# Calculated formation energy, mean nearest-neighbour distance and density of states near the Fermi level of crystals that contain tellurium

The table lists 10 crystals that contain tellurium with their formation energy, mean nearest-neighbour distance and density of states near the Fermi level. All values come from r2SCAN+rVV10 calculations run in VASP 6.6.1. A word of caution. Some of these crystals exist only on paper. Calculations of this kind cannot tell whether they can be made.

| crystal | formation energy (eV/atom) | mean nearest-neighbour distance (Å) | DOS within 0.2 eV of the Fermi level (states/eV per atom) |
|---|---|---|---|
| SnTe2 (P6_3mc) | -0.149 | 2.9664 | 0.347 |
| Y4Te3 (R-3m) | -1.308 | 3.0562 | 0.590 |
| NbWTe3S (P3m1) | -0.427 | 2.6654 | 0.626 |
| Nb4Te3 (R-3m) | 0.069 | 2.7936 | 0.925 |
| Si2Te (Cmcm) | 0.003 | 2.4183 | 0.085 |
| HfMoTe2S2 (P-6m2) | -0.702 | 2.6795 | 0.549 |
| Cd3Te2Se (P-3m1) | -0.456 | 2.9447 | 0.308 |
| NbTeSe (P6_3mc) | -0.748 | 2.6680 | 0.981 |
| Ga2TeI2O (Pmm2) | -0.652 | 2.5391 | 0.124 |
| ReSnTe4 (P2/m) | 0.005 | 2.7246 | 0.438 |

NbTeSe has the highest density of states near the Fermi level here, 0.981 states/eV per atom. Si2Te has the lowest, 0.085 states/eV per atom. For these crystals, the mean nearest-neighbour distance and the density of states near the Fermi level show no clear link. Now split the table. 3 crystals contain niobium. Their mean density of states near the Fermi level is 0.844 states/eV per atom. The others average 0.349 states/eV per atom. HfMoTe2S2 and NbTeSe almost match in mean nearest-neighbour distance: 2.6795 Å against 2.6680 Å. In density of states near the Fermi level they differ clearly: 0.549 states/eV per atom against 0.981 states/eV per atom.